Mean nearest-neighbour distance, formation energy and density, computed for crystals of space group P3m1 that contain selenium

We calculated mean nearest-neighbour distance, formation energy and density for 9 crystals of space group P3m1 that contain selenium with rVV10, using VASP, and put the results in the table below.

| crystal | mean nearest-neighbour distance (Å) | formation energy (eV/atom) | density (g/cm³) |
|---|---|---|---|
| Ti2MoSe2S4 | 2.4726 | −1.055 | 4.4 |
| ZrSnSeS3 | 2.6293 | −0.990 | 4.4 |
| HfSnSeS3 | 2.6179 | −0.986 | 5.4 |
| HfSnSe2S2 | 2.6493 | −0.931 | 5.8 |
| TiSnSeS3 | 2.5545 | −0.850 | 4.2 |
| Zr4Te7Se | 2.9234 | −0.775 | 5.9 |
| NbWTeSe3 | 2.6448 | −0.470 | 7.5 |
| Bi5PTe3Se3 | 3.0257 | −0.230 | 7.3 |
| Sn2Te3Se | 3.0701 | −0.055 | 6.1 |

Sn2Te3Se has the highest formation energy here, −0.055 eV/atom. At the other end is Ti2MoSe2S4, with −1.055 eV/atom. Roughly speaking, crystals with a higher formation energy tend to have a larger mean nearest-neighbour distance too. TiSnSeS3 and ZrSnSeS3 don't follow the trend. The formation energy of TiSnSeS3 is −0.850 eV/atom, that of ZrSnSeS3 −0.990 eV/atom, yet TiSnSeS3 has the smaller mean nearest-neighbour distance: 2.5545 Å against 2.6293 Å.